## Crystals of space group P-1: density and volume per atom

We ran PBEsol calculations in VASP on 12 crystals of space group P-1, and the table shows the resulting density and volume per atom. The mean atomic mass is not a result of the calculations but follows directly from the chemical formula.

| crystal | density (g/cm³) | volume per atom (Å³) | mean atomic mass (u) |
|---|---|---|---|
| Na | 1.0 | 37.8 | 23 |
| B | 2.7 | 6.6 | 11 |
| Tl | 11.8 | 28.7 | 204 |
| TiTe2 | 6.6 | 25.4 | 101 |
| BaTeH6 | 2.4 | 23.3 | 34 |
| SrSiH6 | 2.7 | 9.5 | 15 |
| YAl3N4 | 4.0 | 11.7 | 28 |
| Se | 4.3 | 30.4 | 79 |
| Ag | 10.7 | 16.7 | 108 |
| Cu | 9.3 | 11.4 | 64 |
| BH8C2N | 0.9 | 8.6 | 5 |
| Al2Cu | 4.5 | 14.3 | 39 |

Sorting the table by density shows the mean atomic mass mostly rising with it, so crystals with a higher density usually have a higher mean atomic mass. One exception to this is B, which has a higher density than Na (2.7 g/cm³ against 1.0 g/cm³), yet its mean atomic mass of 11 u is lower than the 23 u of Na. Na ends up less dense than B even though its atoms are heavier. The explanation lies in the volume per atom, 37.8 Å³ for Na against 6.6 Å³ for B, because density is the mean atomic mass divided by that volume.